The table below lists the effective hole mass, minimum direct gap and effective electron mass of 13 crystals that contain oxygen. All values were calculated with mBJ in VASP 6.6.1. The calculations used structures that had previously been relaxed with PBEsol.

```
crystal    structure  hole mass (mₑ)  minimum direct gap (eV)  electron mass (mₑ)
Si2CO6            C2            3.14                     8.73                0.60
TaSbO5          Cmcm            2.96                     3.63                0.48
Ta2O5           Pmmn            2.84                     4.07                0.56
SiGeO4         I-4m2            2.83                     5.73                0.44
Mg2SeSO8        Amm2            2.62                     6.09                0.91
LuYTa2O8          P2            2.27                     5.59                2.35
Cd2SeSO8        Amm2            1.96                     5.31                0.59
MgScGaO4         R3m            1.68                     5.43                0.56
ScAl2BiO6         R3            1.64                     3.85                0.65
Ag3SbO3          R3c            1.54                     2.72                1.54
HfSnPb2O6       I4mm            0.80                     3.75                0.37
MgGeO2          R-3m            0.67                     2.42                0.59
BeSnO2         I-42d            0.61                     1.28                0.53
```

Crystals with a larger effective hole mass generally also had a larger minimum direct gap. An exception to this tendency was TaSbO5: its effective hole mass was larger than that of MgScGaO4 (2.96 mₑ against 1.68 mₑ), yet its minimum direct gap was smaller (3.63 eV against 5.43 eV).